# The elastic constant C13, mean nearest-neighbour distance and elastic constant C12 of crystals of space group P4mm from calculation

The calculations used PET-OMat-S as implemented in UPET 0.3.1. They were carried out for 12 crystals of space group P4mm. The table gives the resulting elastic constant C13, mean nearest-neighbour distance and elastic constant C12.

```
crystal      C13 (GPa)  mean nearest-neighbour distance (Å)  C12 (GPa)
CaAl2Si2            29                                2.622      28.42
CaIn2Si2            27                                2.809      30.60
CaGa2Si2            27                                2.648      39.78
LaYAu2Bi4           47                                3.161      41.30
Ba2ZrTiO6           78                                2.197      81.27
ZrInAuPd            59                                2.904      94.34
Al3NiCuRu          120                                2.541     117.50
Al3CoNiPt          157                                2.522     121.69
Ti2Al3RhRu4        121                                2.612     128.30
Fe2Cu2AsP           88                                2.292     130.48
TiTaRhRu           167                                2.666     137.21
Ni2Ir2SiGe         176                                2.357     185.29
```

Crystals with a higher elastic constant C13 mostly have a higher elastic constant C12 as well. Compare Al3CoNiPt with Fe2Cu2AsP. Al3CoNiPt has the higher elastic constant C13 of the two, 157 GPa against 88 GPa. Its elastic constant C12 is still lower, 121.69 GPa against 130.48 GPa. This pair is an exception. Split the table into the 3 crystals that contain calcium and the others. The mean elastic constant C13 is 28 GPa in the first group. It is 113 GPa in the second.